I calculated the maximum zone-centre phonon frequency without LO shift and elastic constant C13 of 11 crystals that contain mercury with SevenNet-l3i5. The program used was SevenNet 0.13.0. The results are collected in the table.

```
crystal      structure  max. phonon at Γ, no LO shift (cm⁻¹)  C13 (GPa)
HgSiO3             R32                                 774.9      97.35
Al2CuHgO4        P-6m2                                 730.2      37.77
HfCu2HgS4        I-42m                                 364.9      53.84
Zn2CdHg3S6        P3m1                                 303.9      38.97
Zn2CdHg3Se6       P3m1                                 189.7      32.36
Mn4Hg2TeSe5       P3m1                                 183.9      34.84
Hg4Te2SeS       P4/mmm                                 160.2      40.54
Zn2CdHg3Te6       P3m1                                 154.1      23.13
CdHg2Te2Se       I-4m2                                 144.0      31.85
Sr5AlHg4        P4/mmm                                 129.9      21.83
Hg6Sb3As          R-3m                                  90.7      33.43
```

When the maximum zone-centre phonon frequency without LO shift is higher, the elastic constant C13 is usually higher too. One exception can be seen when Zn2CdHg3Te6 is compared with Hg6Sb3As. Zn2CdHg3Te6 has the higher maximum zone-centre phonon frequency without LO shift, 154.1 cm⁻¹ against 90.7 cm⁻¹. But its elastic constant C13 is lower, 23.13 GPa against 33.43 GPa. Al2CuHgO4 and Hg4Te2SeS also do not follow the tendency. Of the two, Al2CuHgO4 has the higher maximum zone-centre phonon frequency without LO shift, 730.2 cm⁻¹ compared with 160.2 cm⁻¹. Its elastic constant C13, however, is lower. It is 37.77 GPa for Al2CuHgO4 and 40.54 GPa for Hg4Te2SeS. In the series Zn2CdHg3S6 38.97 GPa, Zn2CdHg3Se6 32.36 GPa, Zn2CdHg3Te6 23.13 GPa, one element is replaced by the next one down its group. Each step decreases the elastic constant C13. HgSiO3 has an elastic constant C13 of 97.35 GPa. This is the highest elastic constant C13 in the table. Sr5AlHg4 has the lowest elastic constant C13, at 21.83 GPa.

These results do not prove that the crystals can be made. Some of the crystals exist only on paper.